The table below lists the lattice parameter a, shear modulus and minimum optical phonon frequency of 13 crystals with the half-Heusler structure, as calculated with PBEsol in GPAW.

```
crystal  a (Å)  shear modulus (GPa)  min. optical phonon at Γ (cm⁻¹)
BaMgGe   7.250                  8.6                              148
AlCuAg   5.838                  8.7                              174
AlCuIr   5.641                  8.3                              180
ScCuSn   6.146                 58.8                              187
VRuSi    5.667                 38.1                              209
AlCoCu   5.474                 11.3                              216
AlGaCo   5.613                 48.1                              218
AlCuRu   5.617                 15.5                              222
LiZnP    5.686                 55.1                              236
HfNiSi   5.734                 94.1                              247
LiInSi   6.196                 42.9                              250
CoMoSi   5.497                 90.5                              276
LiAlSi   5.913                 54.3                              349
```

Of the crystals listed, HfNiSi has the highest shear modulus (94.1 GPa), while AlCuIr has the lowest shear modulus (8.3 GPa). A tendency can be seen in the table: where the minimum optical phonon frequency is higher, the shear modulus is usually higher too.

If AlCuRu is compared with ScCuSn, the tendency is seen to be reversed. The minimum optical phonon frequency of AlCuRu (222 cm⁻¹) is higher than that of ScCuSn (187 cm⁻¹), whereas its shear modulus (15.5 GPa) is lower than that of ScCuSn (58.8 GPa). A mean shear modulus of 64.0 GPa is obtained for the 5 crystals that contain silicon, and one of 26.8 GPa for the rest.